Table of maximum zone-centre phonon frequency without LO shift and volume per atom for crystals that contain antimony

Here are maximum zone-centre phonon frequency without LO shift and volume per atom for 10 crystals that contain antimony. The calculations used MACE-MPA-0 and were carried out in MACE.

| crystal | structure | max. phonon at Γ, no LO shift (cm⁻¹) | volume per atom (Å³) |
|---|---|---|---|
| GaBSbP | Pmm2 | 486.22 | 18.9 |
| FeRuSb2O6 | C2/m | 637.35 | 13.1 |
| CdSiSbN | P3m1 | 783.91 | 21.6 |
| Ta3SbO10 | Pmm2 | 901.24 | 14.2 |
| Au3SbO4 | P-43n | 538.81 | 16.0 |
| Al4BiSbAs2 | R3m | 338.79 | 27.0 |
| AlBSb2 | P-4m2 | 407.68 | 23.8 |
| GaSbTe2Se | Imm2 | 137.97 | 28.1 |
| Al2InSb3 | I-4m2 | 288.85 | 31.8 |
| LiTlSnSb2 | P-4m2 | 266.62 | 36.0 |

The maximum zone-centre phonon frequency without LO shift ranges from 137.97 cm⁻¹ for GaSbTe2Se to 901.24 cm⁻¹ for Ta3SbO10. The maximum zone-centre phonon frequencies without LO shift mostly run against the volumes per atom. A crystal with a larger volume per atom usually has a lower maximum zone-centre phonon frequency without LO shift. CdSiSbN and Au3SbO4 run against this tendency. The volume per atom of CdSiSbN is larger, at 21.6 Å³ against 16.0 Å³. Yet its maximum zone-centre phonon frequency without LO shift is higher, at 783.91 cm⁻¹ against 538.81 cm⁻¹. The 3 crystals that contain oxygen have a mean maximum zone-centre phonon frequency without LO shift of 692.47 cm⁻¹. The others have a mean of 387.15 cm⁻¹.